**Computed Young's modulus, heat capacity at 300 K, lattice parameter a and Debye temperature of crystals of the Cu3Au type that contain tin**

The table below lists the Young's modulus, heat capacity at 300 K, lattice parameter a and Debye temperature of 7 crystals of the Cu3Au type that contain tin, all calculated with PET-OMAD-S in UPET 0.3.1.

```
crystal,Young's modulus (GPa),isobaric heat capacity at 300 K (J/(K·mol of atoms)),a (Å),elastic Debye temperature (K)
SnPb3,25.4,27,4.8829,101.6
LaSn3,45.3,25,4.7386,164.4
Ag3Sn,64.5,25,4.1730,193.4
Cu3Sn,94.0,26,3.8104,269.3
Pt3Sn,166.7,25,4.0035,243.5
Pd3Sn,169.4,25,3.9721,312.3
Ni3Sn,216.2,24,3.6766,418.0
```

Across the table, the Debye temperature was generally higher for crystals whose Young's modulus was higher. Comparing Pt3Sn with Cu3Sn went against the tendency: the Young's modulus of Pt3Sn was higher (166.7 GPa against 94.0 GPa), yet its Debye temperature was lower (243.5 K against 269.3 K). The Debye temperature ranged from 101.6 K for SnPb3 to 418.0 K for Ni3Sn, so these two crystals had the lowest and the highest Debye temperature in the set. The Debye temperature decreased step by step along Ni3Sn 418.0 K, Pd3Sn 312.3 K, Pt3Sn 243.5 K, where only one element changed, going down its group.